### Computed bulk modulus, transverse speed of sound, density of states near the Fermi level and longitudinal speed of sound for a set of crystals that contain niobium

Each row gives the calculated bulk modulus, transverse speed of sound, density of states near the Fermi level and longitudinal speed of sound for one of 8 crystals that contain niobium. The calculations used PBEsol, run in VASP.

```
crystal  structure  bulk modulus (GPa)  transverse speed of sound (km/s)  DOS within 0.2 eV of the Fermi level (states/eV per atom)  longitudinal speed of sound (km/s)
Nb3VC4       Pm-3m                 318                             5.463                                                      0.446                               9.085
Ti2NbPt    Heusler                 187                             2.701                                                      0.977                               5.282
TiNbMo2       Cmmm                 210                             2.810                                                      1.043                               5.883
Nb2VCN2       Amm2                 318                             5.104                                                      0.492                               8.755
NbW2Mo        P4mm                 276                             2.914                                                      0.439                               5.515
TiNbAlC      P-6m2                 169                             4.744                                                      0.349                               7.842
TaNbVC3       I4mm                 320                             4.740                                                      0.415                               7.947
Nb3W5          R32                 263                             2.282                                                      0.781                               4.947
```

The longitudinal speed of sound and the transverse speed of sound broadly increase together across the table. Compare TiNbMo2 and NbW2Mo. The longitudinal speed of sound is higher for TiNbMo2 (5.883 km/s) than for NbW2Mo (5.515 km/s), while the transverse speed of sound is lower for TiNbMo2 (2.810 km/s) than for NbW2Mo (2.914 km/s). Crystals that contain carbon, 4 in number, show a mean longitudinal speed of sound of 8.407 km/s, while the others show 5.407 km/s.